**Crystals of three elements: density, volume per atom and net spin moment per atom from calculation**

Listed here are 6 crystals of three elements together with their density, volume per atom and net spin moment per atom, which were obtained from PBE calculations in Quantum ESPRESSO 7.5. As for the mean atomic mass, it is fixed by the formula and does not depend on the calculations.

| crystal | structure | density (g/cm³) | volume per atom (Å³) | net moment per atom (μB) | mean atomic mass (u) |
|---|---|---|---|---|---|
| Mn3Fe2O5 | R-3m | 5.6 | 10.503 | 2.201 | 36 |
| HfCrF6 | Fm-3m | 4.1 | 17.419 | 0.500 | 43 |
| TiFeSb4 | I422 | 7.7 | 21.165 | 0.367 | 98 |
| V3AlO6 | R3 | 2.3 | 19.926 | 0.200 | 28 |
| FeCO3 | R-3c | 3.9 | 9.889 | 0.000 | 23 |
| K2MnF4 | I4/mmm | 2.9 | 17.051 | 0.000 | 30 |

At the upper end of the range of density lies TiFeSb4 with 7.7 g/cm³, and at the lower end V3AlO6 with 2.3 g/cm³. In most cases, a higher mean atomic mass goes together with a higher density. An exception is HfCrF6: its mean atomic mass (43 u) is higher than that of Mn3Fe2O5 (36 u), yet its density, 4.1 g/cm³, is lower than that of Mn3Fe2O5 (5.6 g/cm³). The volume per atom explains why HfCrF6 is less dense than Mn3Fe2O5 even though its atoms are heavier. At 17.419 Å³ against 10.503 Å³, the larger room per atom in HfCrF6 lowers its density below that of Mn3Fe2O5. A mean density of 5.7 g/cm³ is found for the 3 entries that contain iron, while the remaining entries give 3.1 g/cm³. PBE usually gives volumes slightly larger than measured ones, and therefore densities that are slightly too low.